The table lists mean nearest-neighbour distance and minimum optical phonon frequency for 11 crystals that contain ruthenium. All values were calculated with PET-MAD-S 1.6 in UPET 0.3.1.

| crystal | structure | mean nearest-neighbour distance (Å) | min. optical phonon at Γ (cm⁻¹) |
|---|---|---|---|
| MgRu | WC type | 2.731 | 149 |
| RhRu3 | Cu3Au type | 2.677 | 131 |
| Ti3Ru | Cmcm | 2.652 | 161 |
| TiAgRu2 | P4/mmm | 2.650 | 114 |
| AlRu2Mo | Heusler | 2.640 | 134 |
| Al2Ru | Fddd | 2.568 | 127 |
| IrRuGe | P6_3/mmc | 2.539 | −32 |
| CdRuP2 | R3m | 2.307 | 64 |
| NbRuMoC | P-6m2 | 2.289 | 53 |
| TiRuMo2N2 | Imm2 | 2.089 | −47 |
| HfTiRu2O8 | P2/m | 1.983 | −142 |

The mean nearest-neighbour distance of MgRu is 2.731 Å, the largest here. The mean nearest-neighbour distance of HfTiRu2O8 is 1.983 Å, the smallest here. A larger mean nearest-neighbour distance mostly goes with a higher minimum optical phonon frequency in this table. MgRu goes against this: its mean nearest-neighbour distance is larger than that of Ti3Ru (2.731 Å against 2.652 Å), yet its minimum optical phonon frequency is lower (149 cm⁻¹ against 161 cm⁻¹). Compare Al2Ru with IrRuGe. Mean nearest-neighbour distance: 2.568 Å and 2.539 Å, nearly the same. Minimum optical phonon frequency: 127 cm⁻¹ and −32 cm⁻¹, clearly different. In this table, an imaginary frequency is given with a minus sign. A structure with one is not stable as it stands.